This section collects density, volume per atom and density of states near the Fermi level for 11 crystals that contain arsenic. The values are results of PBE calculations carried out with Quantum ESPRESSO. The mean atomic mass listed in the table is not a calculated result. It follows directly from the chemical formula.

<table>
<tr><th>crystal</th><th>density (g/cm³)</th><th>volume per atom (Å³)</th><th>mean atomic mass (u)</th><th>DOS within 0.2 eV of the Fermi level (states/eV per atom)</th></tr>
<tr><td>B4AsPN2 (R3m)</td><td>3.92</td><td>9.386</td><td>22</td><td>0.059</td></tr>
<tr><td>GaInSbAs (P3m1)</td><td>5.32</td><td>29.762</td><td>95</td><td>0.119</td></tr>
<tr><td>Ga2BiAs (R3m)</td><td>6.16</td><td>28.529</td><td>106</td><td>0.134</td></tr>
<tr><td>SrCo2As2 (I4/mmm)</td><td>6.40</td><td>18.428</td><td>71</td><td>0.682</td></tr>
<tr><td>Sr2Ag2PbAs (P-6m2)</td><td>6.50</td><td>28.664</td><td>112</td><td>0.423</td></tr>
<tr><td>Hg2AsCl (R3m)</td><td>6.57</td><td>32.328</td><td>128</td><td>0.165</td></tr>
<tr><td>LaZn2GaAs (P4/nmm)</td><td>6.70</td><td>20.537</td><td>83</td><td>0.300</td></tr>
<tr><td>NiHgAsBr (P3m1)</td><td>7.18</td><td>23.944</td><td>104</td><td>0.321</td></tr>
<tr><td>Ba3Hg3As2P (P-6)</td><td>7.42</td><td>29.710</td><td>133</td><td>0.422</td></tr>
<tr><td>BaRu2As2 (I4/mmm)</td><td>7.45</td><td>21.809</td><td>98</td><td>0.372</td></tr>
<tr><td>LiAu2As2 (I4/mmm)</td><td>8.57</td><td>21.345</td><td>110</td><td>0.236</td></tr>
</table>

The largest volume per atom in the table belongs to Hg2AsCl, at 32.328 Å³, and the smallest to B4AsPN2, at 9.386 Å³. There is a general tendency for the volume per atom to be larger in crystals whose mean atomic mass is higher. An exception is found in LiAu2As2 and GaInSbAs. The mean atomic mass is 110 u for LiAu2As2 and 95 u for GaInSbAs, so LiAu2As2 has the higher mean atomic mass, while its volume per atom, 21.345 Å³, is smaller than that of GaInSbAs, 29.762 Å³. The mean volume per atom is 22.308 Å³ for the crystals outside the group of 3 that contain mercury, and 28.661 Å³ within that group.